Band gaps for a set of crystals that contain magnesium

Below are band gaps of 10 crystals that contain magnesium. They come from optB88-vdW calculations run in SIESTA 5.4.2. These calculations start from structures already relaxed with PBEsol. The mean atomic mass comes directly from the formula, not from the calculations.

| crystal | mean atomic mass (u) | band gap (eV) |
|---|---|---|
| La3Mg (Cu3Au type) | 110.26 | 0.0 |
| MgSe (wurtzite) | 51.64 | 2.8 |
| Mg2SiSnN4 (I-4) | 31.43 | 2.4 |
| MgCd2SeS2 (P3m1) | 65.37 | 1.2 |
| MgMn2Ni4Si (R-3m) | 49.63 | 0.0 |
| MgTiO3 (R-3) | 24.03 | 3.6 |
| MgCr2O4 (I4_1/amd) | 27.47 | 1.6 |
| MgCrO4 (Cmcm) | 23.38 | 2.4 |
| MgZrInRu (P4mm) | 82.85 | 0.0 |
| ScAlMgO4 (R3m) | 22.89 | 4.5 |

The mean band gap is 3.0 eV among the 4 crystals that contain oxygen. It is 1.1 eV among the others. Crystals with a higher mean atomic mass mostly have a smaller band gap. One exception involves MgSe and MgCr2O4. Of the two, MgSe has the higher mean atomic mass, 51.64 u to 27.47 u. Its band gap, at 2.8 eV, is larger than the 1.6 eV of MgCr2O4.

Whether all of these crystals can be made is not shown by the calculations. Some exist only on paper.